## Table of films with (110) faces that contain carbon with density of states near the Fermi level and surface energy

Here we collect density of states near the Fermi level and surface energy of 8 films with (110) faces that contain carbon, each value calculated with PBE using SIESTA 5.4.2.

```
crystal          crystal structure    film  DOS within 0.2 eV of the Fermi level (states/eV per atom)  surface energy (J/m²)
Ta2NbSiC2(110)                I4mm   8.7 Å                                                       0.37                    1.8
Hf3TiC2N2(110)                P4mm  11.4 Å                                                       0.22                    1.5
Pd2BC2(110)                 I4/mmm   8.2 Å                                                       0.42                    1.0
Si2C(110)                     Imma   3.8 Å                                                       0.51                    1.2
HfNbC2(110)                 P4/mmm   9.1 Å                                                       0.24                    1.5
HfTa2Mo2C5(110)               C2/m  11.9 Å                                                       0.35                    3.0
Ta3NbC4(110)                P4/mmm  11.2 Å                                                       0.32                    1.6
ZrTaC2(110)                 P4/mmm   6.9 Å                                                       0.28                    1.5
```

Among these crystals, Si2C(110) shows the highest density of states near the Fermi level (0.51 states/eV per atom), while Hf3TiC2N2(110) shows the lowest (0.22 states/eV per atom). For this set, knowing the surface energy tells us little about the density of states near the Fermi level. Among these crystals, 3 contain hafnium. Their density of states near the Fermi level averages 0.27 states/eV per atom, while the rest average 0.38 states/eV per atom.